Below are the band gap and effective electron mass of 7 crystals that contain selenium. They come from PBEsol+D3(BJ) calculations in GPAW. The crystal structures were relaxed with PBEsol beforehand. The mean atomic mass follows directly from the composition. It is not computed.

| crystal | mean atomic mass (u) | band gap (eV) | electron mass (mₑ) |
|---|---|---|---|
| MgZn2Se3 (P3m1) | 65.33 | 1.44 | 0.11 |
| MgZn8CdSe10 (Pm) | 72.47 | 1.16 | 0.10 |
| Zn3CdSeS3 (R3m) | 60.46 | 1.44 | 0.14 |
| Cd3SeS2 (I-4m2) | 80.05 | 0.76 | 0.09 |
| Zn3HgTe2Se2 (Pmm2) | 101.23 | 0.30 | 0.04 |
| MgZn2SeS2 (P3m1) | 49.69 | 1.72 | 0.16 |
| GeSnSe2S2 (C2) | 68.90 | 1.53 | 0.25 |

A trend links the two properties. When the effective electron mass is larger, the band gap is usually larger as well. GeSnSe2S2 and MgZn2SeS2 go against this trend. The effective electron mass of GeSnSe2S2 is larger (0.25 mₑ against 0.16 mₑ). Yet its band gap is smaller: 1.53 eV against 1.72 eV. The mean effective electron mass is 0.16 mₑ among the 4 crystals that contain sulfur and 0.08 mₑ among the remaining ones. Measured band gaps are usually larger than those calculated with PBEsol+D3(BJ).